We calculate the mean nearest-neighbour distance and density of 10 crystals that contain cobalt with r2SCAN, running VASP, and collect the results in this table. The calculations do not produce the mean atomic mass. We compute it from the formula. Whether all of these crystals can be made lies outside what these calculations show. Some are known only on paper.

| crystal | mean nearest-neighbour distance (Å) | density (g/cm³) | mean atomic mass (u) |
|---|---|---|---|
| In3Co3Ni2Pd4 (P3m1) | 2.589 | 10.0 | 88.69 |
| Ta2Co9Mo (R3m) | 2.458 | 11.9 | 82.35 |
| CoNiPt2Si4 (Pm) | 2.306 | 9.7 | 77.52 |
| Fe6CoPt (P4/mmm) | 2.496 | 10.0 | 73.64 |
| CoGe (C2/m) | 2.370 | 8.4 | 65.78 |
| Zr3CoNi2Si3 (P3m1) | 2.459 | 6.0 | 59.36 |
| Fe13Co3 (P4/mmm) | 2.456 | 8.1 | 56.42 |
| Co2SiGe (P2_1/c) | 2.278 | 7.5 | 54.65 |
| V4Co4Si3Sn (P-43m) | 2.347 | 6.5 | 53.54 |
| Co3NiSi2 (Pm) | 2.297 | 7.7 | 48.61 |

The table's largest mean nearest-neighbour distance belongs to In3Co3Ni2Pd4 (2.589 Å), its smallest to Co2SiGe (2.278 Å). In most cases, a crystal whose mean atomic mass is higher also has a larger mean nearest-neighbour distance. CoNiPt2Si4 and Zr3CoNi2Si3 run against this tendency: CoNiPt2Si4 has the higher mean atomic mass (77.52 u against 59.36 u), yet its mean nearest-neighbour distance is smaller (2.306 Å against 2.459 Å). Ta2Co9Mo also breaks the tendency: its mean atomic mass of 82.35 u is higher than the 73.64 u of Fe6CoPt, yet its mean nearest-neighbour distance of 2.458 Å is smaller than the 2.496 Å of Fe6CoPt.